For 8 point defects in crystals that contain nitrogen, the outward shift of the neighbours, maximum shift of a host atom, maximum gap near the Fermi level and defect formation energy were calculated with PBE using the unnamed plane-wave code, and the results are given below.

```
crystal     crystal structure                                             defect  mean outward shift of neighbours (Å)  max. shift of a host atom (Å)  max. gap near the Fermi level (eV)  defect formation energy (eV)
Sc3AlGa2N6                 Cm         Ga vacancy (site 1 of 2), cell of 35 atoms                                  0.28                           0.30                                 2.0                           6.9
Si5GeN8                   I-4         Si vacancy (site 2 of 2), cell of 27 atoms                                  0.20                           0.23                                 2.4                           9.7
YSc2Al3N6                  Cm         Al vacancy (6-fold site), cell of 23 atoms                                  0.19                           0.68                                 0.9                           5.2
SiGe2Sn3N8                 Pm  Sn-on-Ge antisite (site 1 of 2), cell of 28 atoms                                  0.14                           0.17                                 0.9                           0.6
ZrTiN2O                    Cc          N vacancy (site 2 of 2), cell of 29 atoms                                  0.11                           0.14                                 1.1                           2.7
Y2Sc2InN5                C2/m                 Y-on-Sc antisite, cell of 30 atoms                                  0.07                           0.09                                 0.7                           0.4
Si3Ge3N8                 Imm2          N vacancy (site 1 of 4), cell of 27 atoms                                  0.01                           0.16                                 0.7                           3.6
Ge2SiN4                    Cc         Ge vacancy (site 1 of 2), cell of 27 atoms                                 −0.01                           0.11                                 1.6                           7.8
```

The outward shift of the neighbours and the maximum shift of a host atom tend to rise together: a larger outward shift of the neighbours usually goes with a larger maximum shift of a host atom. Compared with the Al vacancy in YSc2Al3N6, the Ga vacancy in Sc3AlGa2N6 has a larger outward shift of the neighbours (0.28 Å against 0.19 Å) but a smaller maximum shift of a host atom (0.30 Å against 0.68 Å), which runs against the trend. The Al vacancy in YSc2Al3N6 has the largest maximum shift of a host atom in the table, 0.68 Å, and the Y-on-Sc antisite in Y2Sc2InN5 has the smallest, 0.09 Å. Grouping the crystals shows that the 3 which contain scandium reach a mean maximum shift of a host atom of 0.36 Å, against 0.16 Å for the others. The defects are neutral, and their energies are given for atoms exchanged with the pure elements.